The table below lists the ionisation energy, band gap and electron affinity of 7 films that contain silicon. All values were calculated with PBEsol in Quantum ESPRESSO.

| crystal | crystal structure | film | ionisation energy (eV) | band gap (eV) | electron affinity (eV) |
|---|---|---|---|---|---|
| TiSiC2(11-20) | P3m1 | 9.7 Å | 4.313 | 1.0 | 3.36 |
| Si5C(100) | I-4m2 | 3.6 Å, H-capped | 4.308 | 0.8 | 3.48 |
| Si3Sn(010) | Fmm2 | 4.8 Å, H-capped | 4.951 | 1.0 | 3.99 |
| Al2Ga2SiO8(001) | C2/m | 22.3 Å | 6.679 | 1.9 | 4.83 |
| HfSiC2(11-20) | R3m | 8.2 Å | 3.840 | 0.7 | 3.09 |
| ZrSiC2(10-10) | P6_3mc | 14.2 Å | 3.247 | 0.2 | 3.01 |
| SiGe(001) | C2/m | 20.1 Å, H-capped | 4.561 | 0.7 | 3.88 |

Among these crystals, ZrSiC2(10-10) had the smallest band gap (0.2 eV) and Al2Ga2SiO8(001) the largest (1.9 eV). In most cases, a larger band gap was accompanied by a higher ionisation energy. An exception to this tendency was Si5C(100): its band gap was larger than that of SiGe(001) (0.8 eV against 0.7 eV), yet its ionisation energy was lower (4.308 eV against 4.561 eV).